The density, mean nearest-neighbour distance and formation energy of 9 crystals that contain zirconium were computed at the PBEsol level with GPAW. The table below gives the results. The mean atomic mass in the table was not a calculated result but followed from the formula.

\begin{tabular}{lrrrr}
\hline
crystal & density (g/cm³) & mean nearest-neighbour distance (Å) & mean atomic mass (u) & formation energy (eV/atom) \\
\hline
Zr2SiPb (Pmn2\_1) & 8.410 & 2.739 & 104.43 & -0.4958 \\
ZrTiNb2Si4 (Pmm2) & 5.798 & 2.598 & 54.66 & -0.5194 \\
ZrHf4Ta5Si6 (P3) & 11.494 & 2.644 & 117.40 & -0.6568 \\
ZrRuB (P-62m) & 8.673 & 2.402 & 67.70 & -0.7252 \\
Zr3HfC4 (Pm-3m) & 8.251 & 2.326 & 62.53 & -0.9598 \\
ZrV2PbO6 (Fm-3m) & 7.525 & 2.056 & 49.63 & -2.0080 \\
ZrTiSn2O6 (I4mm) & 5.847 & 1.996 & 47.25 & -2.4101 \\
MgZrO3 (Amm2) & 3.867 & 1.949 & 32.71 & -2.8332 \\
Sr2ZrTiO6 (Amm2) & 5.194 & 2.064 & 41.03 & -3.2747 \\
\hline
\end{tabular}

The mean nearest-neighbour distance was largest for Zr2SiPb, with 2.739 Å, and smallest for MgZrO3, with 1.949 Å. The mean nearest-neighbour distance mostly rose with the mean atomic mass across the table. ZrHf4Ta5Si6 (mean atomic mass 117.40 u, mean nearest-neighbour distance 2.644 Å) and Zr2SiPb (mean atomic mass 104.43 u, mean nearest-neighbour distance 2.739 Å) did not fit: the crystal with the higher mean atomic mass had the smaller mean nearest-neighbour distance.